Crystals of space group P-31c that contain fluorine: formation energy and lattice parameter a

Below are 17 crystals of space group P-31c that contain fluorine with their formation energy and lattice parameter a. The values come from PBE+U calculations run in VASP. The mean atomic mass is given for reference. It is derived from the formula, not computed.

| crystal | mean atomic mass (u) | formation energy (eV/atom) | a (Å) |
|---|---|---|---|
| LiNiPbF6 | 43 | −2.546 | 5.25 |
| LiCrPbF6 | 42 | −3.005 | 5.30 |
| NaMnGaF6 | 29 | −2.983 | 5.40 |
| CaCrCuF6 | 30 | −3.006 | 5.45 |
| MnCuHgF6 | 48 | −2.132 | 5.50 |
| NaCaFeF6 | 26 | −3.296 | 5.52 |
| SrMnZnF6 | 36 | −3.269 | 5.52 |
| NaCrCdF6 | 33 | −2.878 | 5.52 |
| CdNiAgF6 | 44 | −2.038 | 5.53 |
| SrVCuF6 | 35 | −3.084 | 5.54 |
| BaNaNiF6 | 37 | −2.974 | 5.65 |
| CrAgPdF6 | 42 | −2.049 | 5.66 |
| CaCoAgF6 | 36 | −2.650 | 5.68 |
| BaNaCrF6 | 36 | −3.487 | 5.69 |
| VCdAgF6 | 43 | −2.510 | 5.73 |
| CaFeHgF6 | 46 | −2.767 | 5.86 |
| FeAgPbF6 | 54 | −2.359 | 5.86 |

As a rule here, the formation energy is higher in crystals whose mean atomic mass is higher. Compare BaNaCrF6 with NaMnGaF6. With 36 u against 29 u, BaNaCrF6 has the higher mean atomic mass. Its formation energy, however, is lower, at −3.487 eV/atom against −2.983 eV/atom. CaFeHgF6 and CrAgPdF6 form a further exception. For CaFeHgF6 the mean atomic mass is 46 u and for CrAgPdF6 it is 42 u, so CaFeHgF6 has the higher mean atomic mass. Even so, the formation energy of CaFeHgF6, −2.767 eV/atom, is lower than that of CrAgPdF6, −2.049 eV/atom. Splitting the table helps here. The 5 crystals that contain silver have a mean formation energy of −2.321 eV/atom, the others one of −2.952 eV/atom. At one end of the formation energy column stands CdNiAgF6 with −2.038 eV/atom. At the other end stands BaNaCrF6 with −3.487 eV/atom.